# Maximum shift of a host atom, defect formation energy and outward shift of the neighbours of phosphorus vacancies in crystals that contain phosphorus

The table lists the maximum shift of a host atom, defect formation energy and outward shift of the neighbours of 12 phosphorus vacancies in crystals that contain phosphorus, calculated with PBE in VASP.

```
crystal      crystal structure                                                                                      defect  max. shift of a host atom (Å)  defect formation energy (eV)  mean outward shift of neighbours (Å)
AlGa2P3                   P3m1                                                   P vacancy (site 4 of 6), cell of 35 atoms                          0.196                           3.3                                -0.191
Al5GaP6                   C222                                         P vacancy (next to 3 Al and 1 Ga), cell of 23 atoms                          0.296                           3.9                                -0.172
AlGaInP3                    Cm                                   P vacancy (next to 1 Al, 1 Ga and 2 In), cell of 35 atoms                          0.442                           2.8                                -0.166
GaP                   wurtzite                       P vacancy, −1.5% biaxial strain in the (0001) plane, cell of 35 atoms                          0.382                           3.2                                -0.136
Al2InP3                   Pmm2                                                   P vacancy (site 4 of 4), cell of 23 atoms                          0.169                           4.3                                -0.129
Ga5InP6                     Cm                                                   P vacancy (site 3 of 6), cell of 23 atoms                          0.493                           2.9                                -0.116
In2AsP                    Pmm2                                                   P vacancy (site 3 of 3), cell of 23 atoms                          0.912                           2.1                                -0.092
AlGa3P4                   P3m1                                                   P vacancy (site 2 of 4), cell of 31 atoms                          0.255                           3.1                                -0.091
Al2Ga4Sb3P3              P-4m2                                         P vacancy (next to 2 Al and 2 Ga), cell of 23 atoms                          1.131                           2.7                                -0.061
NbPS                      Immm                                                                 P vacancy, cell of 29 atoms                          0.266                           1.4                                -0.012
TaNbP2                    Imm2  P vacancy (next to 4 Nb and 2 Ta), −2% biaxial strain in the (001) plane, cell of 35 atoms                          0.041                           3.9                                -0.003
AlB4PN4                    R3m                                                                 P vacancy, cell of 39 atoms                          0.482                           1.8                                 0.032
```

Where the defect formation energy is higher, the maximum shift of a host atom is usually smaller. Compared with the P vacancy in NbPS, the P vacancy in Ga5InP6 has the higher defect formation energy (2.9 eV against 1.4 eV) and still the larger maximum shift of a host atom (0.493 Å against 0.266 Å). At 1.131 Å, the maximum shift of a host atom of the P vacancy in Al2Ga4Sb3P3 is the largest in the table. That of the P vacancy in TaNbP2, at 0.041 Å, is the smallest.